# Computed density, phonon-limited resistivity at 300 K, volume per atom and Drude plasma energy in crystals of two elements

All density, phonon-limited resistivity at 300 K, volume per atom and Drude plasma energy values in the following table come from r2SCAN calculations in the unnamed code. The table covers 16 crystals of two elements.

```
crystal,structure,density (g/cm³),resistivity from phonons at 300 K (μΩ cm),volume per atom (Å³),Drude plasma energy (eV)
LiZr,CsCl type,4.28,40.9,19.038,4.2
Ga2Au,antifluorite,9.79,10.2,19.011,7.7
LuAl3,Cu3Au type,5.91,6.9,17.976,6.2
TaAu3,P4/mmm,18.37,12.1,17.445,6.5
TiAl,Pmma,3.88,29.7,16.019,3.7
WGe,WC type,13.44,13.8,15.849,3.6
WMo,Fd-3m,14.72,6.1,15.782,7.5
Mo2P3,P-6m2,6.07,24.8,15.576,2.7
TiMo3,Fm-3m,8.96,8.6,15.557,7.4
ReW,CsCl type,20.02,19.0,15.347,8.8
IrW,P4/mmm,20.98,7.7,14.883,7.4
WP2,C2/m,9.25,49.9,14.702,2.9
VW,Cmmm,13.35,8.9,14.599,7.2
Al2Ni,P2_1/m,4.70,21.3,13.267,4.6
Cu3Si,I4/mmm,7.83,5.8,11.594,7.2
Ti3N2,R-3m,5.11,42.1,11.147,2.8
```

Crystals with a higher phonon-limited resistivity at 300 K mostly have a lower Drude plasma energy. Compare ReW with LuAl3: with phonon-limited resistivity at 300 K values of 19.0 μΩ cm and 6.9 μΩ cm, the phonon-limited resistivity at 300 K of ReW is higher. Its Drude plasma energy, however, is higher, at 8.8 eV against 6.2 eV. Another pair that breaks the pattern is Ga2Au and Cu3Si. Of the two, Ga2Au has the higher phonon-limited resistivity at 300 K (10.2 μΩ cm against 5.8 μΩ cm), but its Drude plasma energy of 7.7 eV is higher than the 7.2 eV found for Cu3Si. The highest Drude plasma energy in the table belongs to ReW (8.8 eV), the lowest to Mo2P3 (2.7 eV).